Table of ionisation energy, surface energy and band gap for films that contain indium

This table gives 11 films that contain indium with their ionisation energy, surface energy and band gap, calculated in VASP 6.6.1 with PBEsol.

| crystal | crystal structure | film | ionisation energy (eV) | surface energy (J/m²) | band gap (eV) |
|---|---|---|---|---|---|
| GaInO3(100) | C2/m | 6.3 Å | 6.8 | 0.48 | 2.0 |
| GaInAsN(11-20) | P3m1 | 3.8 Å | 5.4 | 0.50 | 1.8 |
| AlInP2(11-20) | P3m1 | 8.0 Å | 5.6 | 0.69 | 1.7 |
| Al2InP3(100) | Imm2 | 7.9 Å | 5.6 | 0.86 | 1.4 |
| GaInSeS(100) | Pmn2_1 | 3.9 Å | 5.6 | 0.23 | 1.1 |
| In2PN(110) | Pmc2_1 | 6.6 Å | 5.3 | 0.67 | 1.0 |
| In6AsP5(010) | Cm | 12.5 Å | 5.1 | 0.68 | 0.9 |
| Al3In2Sb5(11-20) | R3m | 8.9 Å | 4.8 | 0.52 | 0.7 |
| GaIn2Sb3(11-20) | P3m1 | 9.0 Å | 4.6 | 0.44 | 0.6 |
| Y2ScInN4(11-20) | R3m | 5.0 Å | 3.6 | 2.42 | 0.6 |
| AlIn4Sb2P3(11-20) | R3m | 6.4 Å | 5.0 | 0.59 | 0.4 |

Band gap spans from 0.4 eV for AlIn4Sb2P3(11-20) to 2.0 eV for GaInO3(100). A larger band gap generally goes with a higher ionisation energy here, though not in every case. One exception: the band gap of GaInAsN(11-20) is larger than that of Al2InP3(100), 1.8 eV against 1.4 eV, yet its ionisation energy, 5.4 eV, is lower than 5.6 eV. The 3 crystals that contain antimony have a mean band gap of 0.6 eV, the rest 1.3 eV.